### Crystals of space group Pm-3m that contain sulfur: density and mean nearest-neighbour distance

Listed below are the density and mean nearest-neighbour distance of 13 crystals of space group Pm-3m that contain sulfur. The numbers come from calculations with PET-OMAD-S as the method and UPET as the code. No calculation enters the mean atomic mass, which follows from the composition given by each formula.

<table>
<tr><th>crystal</th><th>mean atomic mass (u)</th><th>density (g/cm³)</th><th>mean nearest-neighbour distance (Å)</th></tr>
<tr><td>Li8SeS3</td><td>19</td><td>2.0</td><td>2.4702</td></tr>
<tr><td>La4SeS3</td><td>91</td><td>6.0</td><td>2.9297</td></tr>
<tr><td>Y4SeS3</td><td>66</td><td>5.2</td><td>2.7599</td></tr>
<tr><td>Sr3PbS4</td><td>75</td><td>4.7</td><td>2.9779</td></tr>
<tr><td>Li8Se3S</td><td>27</td><td>2.7</td><td>2.5107</td></tr>
<tr><td>Sc4SeS3</td><td>44</td><td>4.2</td><td>2.6063</td></tr>
<tr><td>Sn3PbS4</td><td>86</td><td>5.9</td><td>2.8904</td></tr>
<tr><td>BaCa3S4</td><td>48</td><td>3.2</td><td>2.9363</td></tr>
<tr><td>Ca4Te3S</td><td>72</td><td>4.1</td><td>3.0744</td></tr>
<tr><td>Pb4Te3S</td><td>155</td><td>8.1</td><td>3.1667</td></tr>
<tr><td>Ba4S3O</td><td>83</td><td>4.6</td><td>3.0972</td></tr>
<tr><td>SnPb3S4</td><td>109</td><td>7.1</td><td>2.9326</td></tr>
<tr><td>La3YS4</td><td>79</td><td>5.6</td><td>2.8620</td></tr>
</table>

In most pairs of crystals, the one with the higher mean atomic mass also has the larger mean nearest-neighbour distance. Compare La4SeS3 with Ca4Te3S: although La4SeS3 has the higher mean atomic mass, 91 u as opposed to 72 u, its mean nearest-neighbour distance (2.9297 Å) is smaller than that of Ca4Te3S (3.0744 Å).

Moving one element down its group gives the series Sc4SeS3 2.6063 Å, Y4SeS3 2.7599 Å, La4SeS3 2.9297 Å, and the mean nearest-neighbour distance rises throughout. The largest mean nearest-neighbour distance in this set belongs to Pb4Te3S (3.1667 Å) and the smallest to Li8SeS3 (2.4702 Å).